### Calculated values of effective electron mass and band gap for sheets that contain indium

For 6 sheets that contain indium, I calculated the effective electron mass and band gap with LDA as implemented in GPAW. The results are collected in the following table. The structures used here are those obtained from an earlier relaxation with r2SCAN.

```
crystal        electron mass (mₑ)  band gap (eV)
Al2In2SeS3                   0.41            2.1
Al3GaIn4Se2S6                0.25            1.9
AlGaIn2SeS3                  0.23            1.8
AlGa3In4Se2S6                0.21            1.8
Ga2In2SeS3                   0.19            1.7
In3Se2S                      0.18            1.4
```

Of the crystals in the table, Al2In2SeS3 has the largest effective electron mass (0.41 mₑ) and In3Se2S the smallest (0.18 mₑ). The effective electron mass and the band gap mostly rise together in this table: a larger effective electron mass usually goes with a larger band gap.